Density and lattice parameter a of crystals of space group P6/mmm that contain gallium

For 9 crystals of space group P6/mmm that contain gallium, the density and lattice parameter a given below were calculated with SevenNet-0 using SevenNet.

```json
[
  {"crystal": "BaGa5", "density (g/cm³)": 5.78, "a (Å)": 4.680},
  {"crystal": "BaGa2", "density (g/cm³)": 5.15, "a (Å)": 4.449},
  {"crystal": "LiGa2", "density (g/cm³)": 4.79, "a (Å)": 4.432},
  {"crystal": "SrGa2", "density (g/cm³)": 4.77, "a (Å)": 4.366},
  {"crystal": "LaGa2", "density (g/cm³)": 6.40, "a (Å)": 4.337},
  {"crystal": "ScGa2", "density (g/cm³)": 5.73, "a (Å)": 4.336},
  {"crystal": "CeGa2", "density (g/cm³)": 6.89, "a (Å)": 4.287},
  {"crystal": "YGa2", "density (g/cm³)": 5.97, "a (Å)": 4.218},
  {"crystal": "DyGa2", "density (g/cm³)": 7.94, "a (Å)": 4.217}
]
```

In most cases the lattice parameter a is smaller where the density is higher. Although the density of BaGa5 is higher than that of SrGa2 (5.78 g/cm³ against 4.77 g/cm³), its lattice parameter a is larger (4.680 Å against 4.366 Å).